Calculations with PBEsol in the unnamed plane-wave code were carried out for 10 crystals of space group Cmcm, and the resulting bulk modulus, Young's modulus, electron–phonon coupling constant and Debye temperature are tabulated below.

| crystal | bulk modulus (GPa) | Young's modulus (GPa) | electron–phonon coupling λ | elastic Debye temperature (K) |
|---|---|---|---|---|
| NiB | 284 | 313.51 | 0.2 | 674.8 |
| TiV2C | 230 | 314.07 | 0.5 | 672.0 |
| NbV2C | 262 | 384.36 | 0.3 | 664.4 |
| ZrSi2 | 135 | 245.86 | 0.2 | 587.0 |
| ZrV2C | 207 | 288.89 | 0.3 | 583.8 |
| Rh2W | 319 | 403.63 | 0.4 | 439.8 |
| Ni2W | 281 | 284.28 | 0.2 | 404.2 |
| Ti3Ru | 161 | 160.31 | 0.5 | 404.1 |
| V3Mo | 218 | 130.77 | 0.8 | 349.7 |
| Nb3Mo | 206 | 116.24 | 0.8 | 278.4 |

Among the crystals listed, the Debye temperature is highest for NiB at 674.8 K and lowest for Nb3Mo at 278.4 K. A tendency is seen for the Young's modulus to be higher in crystals whose Debye temperature is higher. An exception is NiB: its Debye temperature is higher than that of Rh2W (674.8 K against 439.8 K), yet its Young's modulus is lower (313.51 GPa against 403.63 GPa). The 3 crystals that contain carbon have a mean Debye temperature of 640.1 K, the others one of 448.3 K. Despite almost equal values of Debye temperature, 404.2 K for Ni2W and 404.1 K for Ti3Ru, the Young's modulus is 284.28 GPa for the one and 160.31 GPa for the other.